Listed below are the density of states near the Fermi level and work function of 10 films that contain nitrogen. All values were calculated with PBE using CP2K. The calculations were based on structures previously relaxed with PBEsol.

| crystal | crystal structure | film | DOS within 0.2 eV of the Fermi level (states/eV per atom) | work function (eV) |
|---|---|---|---|---|
| HfTi2CN2(010) | Imm2 | 8.7 Å | 0.282 | 3.1 |
| ZrNbCN(11-20) | R3m | 9.6 Å | 0.310 | 3.3 |
| ZrN(001) | rock salt | 11.4 Å | 0.323 | 2.4 |
| TiN(10-10) | NiAs type | 10.1 Å | 0.417 | 3.1 |
| Ti2NbN3(001) | Immm | 13.6 Å | 0.418 | 3.4 |
| La3Ni2B2N3(100) | I4/mmm | 7.4 Å | 0.456 | 2.6 |
| ZrTi2N3(10-10) | P-3m1 | 10.6 Å | 0.486 | 4.0 |
| Hf4Al2CN(11-20) | P-3m1 | 6.4 Å | 0.564 | 3.3 |
| ZrMoN2(11-20) | P-6m2 | 7.3 Å | 0.612 | 3.8 |
| VN(11-20) | WC type | 4.1 Å | 0.992 | 4.0 |

A tendency is seen for the work function to be larger in crystals whose density of states near the Fermi level is higher. La3Ni2B2N3(100) does not follow this tendency. Compared with ZrNbCN(11-20), it has the higher density of states near the Fermi level (0.456 states/eV per atom against 0.310 states/eV per atom), but the smaller work function (2.6 eV against 3.3 eV).